### Values of mean nearest-neighbour distance, density and formation energy across crystals of space group Pmm2 that contain sulfur

We report the calculated mean nearest-neighbour distance, density and formation energy of 13 crystals of space group Pmm2 that contain sulfur. All values come from PBEsol runs in VASP.

```json
[
  {"crystal": "K2Sc2TeSO2", "mean nearest-neighbour distance (Å)": 2.32, "density (g/cm³)": 2.96, "formation energy (eV/atom)": -1.885},
  {"crystal": "Ca2Zn2SO3", "mean nearest-neighbour distance (Å)": 2.20, "density (g/cm³)": 4.38, "formation energy (eV/atom)": -1.817},
  {"crystal": "Sc2ZrAs2SeS", "mean nearest-neighbour distance (Å)": 2.62, "density (g/cm³)": 4.92, "formation energy (eV/atom)": -1.320},
  {"crystal": "CsGaSO", "mean nearest-neighbour distance (Å)": 2.25, "density (g/cm³)": 4.54, "formation energy (eV/atom)": -1.170},
  {"crystal": "BaSnTeS", "mean nearest-neighbour distance (Å)": 2.89, "density (g/cm³)": 5.22, "formation energy (eV/atom)": -0.992},
  {"crystal": "Zr2CdPbS6", "mean nearest-neighbour distance (Å)": 2.50, "density (g/cm³)": 4.50, "formation energy (eV/atom)": -0.926},
  {"crystal": "MgSnS2", "mean nearest-neighbour distance (Å)": 2.65, "density (g/cm³)": 4.11, "formation energy (eV/atom)": -0.899},
  {"crystal": "MnBeSeS", "mean nearest-neighbour distance (Å)": 2.23, "density (g/cm³)": 3.86, "formation energy (eV/atom)": -0.570},
  {"crystal": "Pb8Se5S3", "mean nearest-neighbour distance (Å)": 2.99, "density (g/cm³)": 8.13, "formation energy (eV/atom)": -0.537},
  {"crystal": "Sn2SeS", "mean nearest-neighbour distance (Å)": 2.85, "density (g/cm³)": 5.74, "formation energy (eV/atom)": -0.439},
  {"crystal": "Zn2Hg2Te2SeS", "mean nearest-neighbour distance (Å)": 2.52, "density (g/cm³)": 6.82, "formation energy (eV/atom)": -0.322},
  {"crystal": "PdPtTeS", "mean nearest-neighbour distance (Å)": 2.41, "density (g/cm³)": 8.68, "formation energy (eV/atom)": -0.259},
  {"crystal": "Hg3SnTeS3", "mean nearest-neighbour distance (Å)": 2.74, "density (g/cm³)": 8.56, "formation energy (eV/atom)": -0.142}
]
```

A higher density mostly goes with a higher formation energy. Sc2ZrAs2SeS departs from this trend: its density of 4.92 g/cm³ exceeds the 3.86 g/cm³ of MnBeSeS, yet its formation energy of -1.320 eV/atom is lower than the -0.570 eV/atom of MnBeSeS.